Computed maximum zone-centre phonon frequency without LO shift, bulk modulus, Young's modulus and density of crystals that contain titanium

The table below lists the maximum zone-centre phonon frequency without LO shift, bulk modulus, Young's modulus and density of 13 crystals that contain titanium, calculated with PET-OMAD-S in UPET 0.3.1.

```
crystal     structure  max. phonon at Γ, no LO shift (cm⁻¹)  bulk modulus (GPa)  Young's modulus (GPa)  density (g/cm³)
TiAl3C3      P6_3/mmc                                   841               174.4                    301              3.6
TiO         NiAs type                                   484               234.8                    422              5.7
TiAl7Rh3W        P312                                   375               143.8                    159              6.9
TiGa3          I4/mmm                                   266               104.8                    168              7.0
TiZn3      Cu3Au type                                   252                92.5                    125              7.1
TiTaAl2        I4/mmm                                   317               129.9                    182              7.4
TiNb7N8          Pmmm                                   615               321.1                    385              8.1
HfTi2N3          Immm                                   590               255.2                    376              8.7
TiNbMo2          Cmmm                                   238               184.8                    133              8.7
Ti2NbRu3       P4/mmm                                   338               217.2                    229              9.4
Ti2TaMo3         Cmmm                                   235               184.0                    131              9.9
Hf2TiNbN4         R3m                                   568               262.2                    363             10.8
Hf2TiC2N         P3m1                                   663               239.4                    418             10.9
```

Of all the crystals here, TiNb7N8 has the highest bulk modulus (321.1 GPa), while TiZn3 has the lowest (92.5 GPa). On the whole, the Young's modulus tends to be higher where the bulk modulus is higher.

TiNbMo2 and TiTaAl2 go against this. The bulk modulus of TiNbMo2 is higher (184.8 GPa against 129.9 GPa), but its Young's modulus is lower than that of TiTaAl2 (133 GPa against 182 GPa). For the 4 crystals that contain nitrogen, the average bulk modulus is 269.5 GPa. For all the others it is 162.9 GPa.